For 8 lithium-doped crystals that contain sulfur, we worked out the distance to the site's neighbours, maximum gap near the Fermi level and change in volume per atom. The method was r2SCAN, and the program was VASP. The table shows the values.

```
crystal   crystal structure                      defect  mean distance to neighbours (Å)  max. gap near the Fermi level (eV)  change in volume (%)
Cd5Te4S                 R3m  Li-doped, cell of 30 atoms                             2.64                                0.75                −1.825
ZnHgTeS                 R3m  Li-doped, cell of 28 atoms                             2.55                                0.51                −1.762
NaNbS2             P6_3/mmc  Li-doped, cell of 32 atoms                             2.72                                0.81                −1.110
SnS2                  Fd-3m  Li-doped, cell of 24 atoms                             2.65                                1.28                −0.346
ZnCd3S4               P-43m  Li-doped, cell of 32 atoms                             2.43                                1.89                 0.137
Sr2MgSO6              Fm-3m  Li-doped, cell of 40 atoms                             2.12                                3.26                 0.376
SiS2                  I-42d  Li-doped, cell of 24 atoms                             2.53                                1.39                 0.473
Be3Te2S                  Cc  Li-doped, cell of 36 atoms                             2.26                                2.24                 1.074
```

Li-doped Sr2MgSO6 has the largest maximum gap near the Fermi level in the table, at 3.26 eV. Li-doped ZnHgTeS has the smallest maximum gap near the Fermi level, at 0.51 eV. The maximum gap near the Fermi level and the change in volume per atom tend to rise together. A crystal with a larger maximum gap near the Fermi level usually has a larger change in volume per atom too. An exception is Li-doped Cd5Te4S. Its maximum gap near the Fermi level is larger than that of Li-doped ZnHgTeS, at 0.75 eV against 0.51 eV. Its change in volume per atom is smaller, though, at −1.825 % against −1.762 %.